Table below has 11 point defects in crystals that contain tellurium. Columns: maximum shift of a host atom, maximum gap near the Fermi level and defect formation energy. All values calculated with rVV10 in the unnamed code.

| crystal | crystal structure | defect | max. shift of a host atom (Å) | max. gap near the Fermi level (eV) | defect formation energy (eV) |
|---|---|---|---|---|---|
| AlGa2Te3 | C2/m | O interstitial, cell of 37 atoms | 0.5 | 0.91 | -3.41 |
| W2Mo2Te5Se2S | Cm | F interstitial, cell of 25 atoms | 0.1 | 0.58 | -1.73 |
| W4Te7Se | P3m1 | Se-on-Te antisite (site 6 of 7), cell of 36 atoms | 0.1 | 0.48 | -0.66 |
| ScGe2SbTe5 | P3m1 | Ge-on-Sb antisite, cell of 36 atoms | 0.1 | 0.47 | -0.06 |
| W2TeSe3 | P-3m1 | Te interstitial, cell of 37 atoms | 1.9 | 0.45 | 2.33 |
| GeBi4Te7 | P-3m1 | Te vacancy (site 1 of 4), cell of 35 atoms | 0.2 | 0.42 | 1.67 |
| W2Mo2TeS7 | P3m1 | Mo vacancy (site 1 of 2), cell of 35 atoms | 0.3 | 0.34 | 5.47 |
| WMoTe2S2 | P-6m2 | H interstitial, cell of 25 atoms | 0.0 | 0.34 | 0.36 |
| WMoTe2Se2 | P3m1 | Te-on-Se antisite (site 1 of 4), cell of 48 atoms | 0.1 | 0.29 | 0.66 |
| WTeSe | P6_3mc | Cu interstitial, cell of 25 atoms | 0.1 | 0.25 | 1.82 |
| WMoTe3S | P3m1 | Cu interstitial, cell of 25 atoms | 0.1 | 0.22 | 1.31 |

The maximum gap near the Fermi level of the O interstitial in AlGa2Te3 is the largest here, 0.91 eV. That of the Cu interstitial in WMoTe3S is the smallest, 0.22 eV. Trend: larger maximum gap near the Fermi level, lower defect formation energy. It holds for most rows, not all. Not all pairs follow. For the Te interstitial in W2TeSe3, maximum gap near the Fermi level is 0.45 eV and defect formation energy is 2.33 eV. For the Te-on-Se antisite in WMoTe2Se2, maximum gap near the Fermi level is 0.29 eV and defect formation energy is 0.66 eV. So the larger maximum gap near the Fermi level comes with the higher defect formation energy here. Same for the Mo vacancy in W2Mo2TeS7 and the Cu interstitial in WMoTe3S. The Mo vacancy in W2Mo2TeS7 has the larger maximum gap near the Fermi level, 0.34 eV against 0.22 eV. Its defect formation energy of 5.47 eV is still higher than the 1.31 eV of the Cu interstitial in WMoTe3S. The defects are neutral. Their energies are for atoms exchanged with the pure elements.